# Crystals that contain magnesium: formation energy and lattice thermal conductivity at 300 K

For 7 crystals that contain magnesium, the formation energy and lattice thermal conductivity at 300 K were calculated with PET-MAD-S 1.6 in UPET and collected in the table below.

| crystal | structure | formation energy (eV/atom) | lattice thermal conductivity at 300 K (W/(m K)) |
|---|---|---|---|
| Mg3ZnS4 | P-43m | −1.504 | 21 |
| MgSe | rock salt | −1.470 | 11 |
| MgPbSe2 | R-3m | −1.044 | 2 |
| SrMg2Bi2 | P-3m1 | −0.770 | 4 |
| MgCdSeS | Pmm2 | −1.181 | 10 |
| MgHg4Te5 | I-4m2 | −0.386 | 1 |
| CaMg2Sb2 | P-3m1 | −0.896 | 5 |

MgHg4Te5 showed the highest formation energy in the table (−0.386 eV/atom), while the lowest formation energy, −1.504 eV/atom, was found for Mg3ZnS4. The crystals with the higher formation energy generally had the lower lattice thermal conductivity at 300 K. The tendency did not hold for SrMg2Bi2 and MgPbSe2. With a higher formation energy (−0.770 eV/atom against −1.044 eV/atom), SrMg2Bi2 nevertheless had the higher lattice thermal conductivity at 300 K of the two (4 W/(m K) against 2 W/(m K)).